I ran PBEsol calculations in Quantum ESPRESSO for 10 gallium vacancies and collected their maximum atomic spin moment and defect formation energy in the table below.

| crystal | crystal structure | defect | max. spin moment of an atom (μB) | defect formation energy (eV) |
|---|---|---|---|---|
| GaCuI4 | I-4 | Ga vacancy, cell of 29 atoms | 0.10 | 3.2 |
| AlGa2AsP2 | Imm2 | Ga vacancy (next to 4 P), cell of 29 atoms | 0.08 | 4.4 |
| NbGaO4 | Pmc2_1 | Ga vacancy, cell of 23 atoms | 0.39 | 5.5 |
| AlGa3In2N6 | Cm | Ga vacancy (site 3 of 3), cell of 23 atoms | 0.51 | 7.4 |
| AlGa2N3 | Cm | Ga vacancy (site 1 of 4), cell of 23 atoms | 0.51 | 7.5 |
| GaAl3N4 | P-42m | Ga vacancy, −3% biaxial strain in the (001) plane, cell of 31 atoms | 0.44 | 7.6 |
| ScAlGa2O6 | R3 | Ga vacancy (site 2 of 2), cell of 39 atoms | 0.30 | 8.7 |
| AlGaO3 | R32 | Ga vacancy, cell of 39 atoms | 0.38 | 9.0 |
| MgGaInO4 | R3m | Ga vacancy, cell of 27 atoms | 0.54 | 9.2 |
| Al2Ga2GeO8 | Cm | Ga vacancy (4-fold site), cell of 25 atoms | 0.58 | 9.5 |

Sorting by defect formation energy roughly sorts by maximum atomic spin moment too, since higher defect formation energies tend to come with larger maximum atomic spin moments. One pair that does not fit is the Ga vacancy in AlGaO3 (defect formation energy 9.0 eV, maximum atomic spin moment 0.38 μB) and the Ga vacancy in AlGa3In2N6 (defect formation energy 7.4 eV, maximum atomic spin moment 0.51 μB). The defect formation energy of the Ga vacancy in AlGaO3 is higher, and still its maximum atomic spin moment is smaller. Likewise, the Ga vacancy in ScAlGa2O6 does not follow the trend when set against the Ga vacancy in NbGaO4: with 8.7 eV its defect formation energy is higher than the 5.5 eV of the Ga vacancy in NbGaO4, and still its maximum atomic spin moment is smaller (0.30 μB vs. 0.39 μB). The defect formation energy ranges from 3.2 eV for the Ga vacancy in GaCuI4 to 9.5 eV for the Ga vacancy in Al2Ga2GeO8.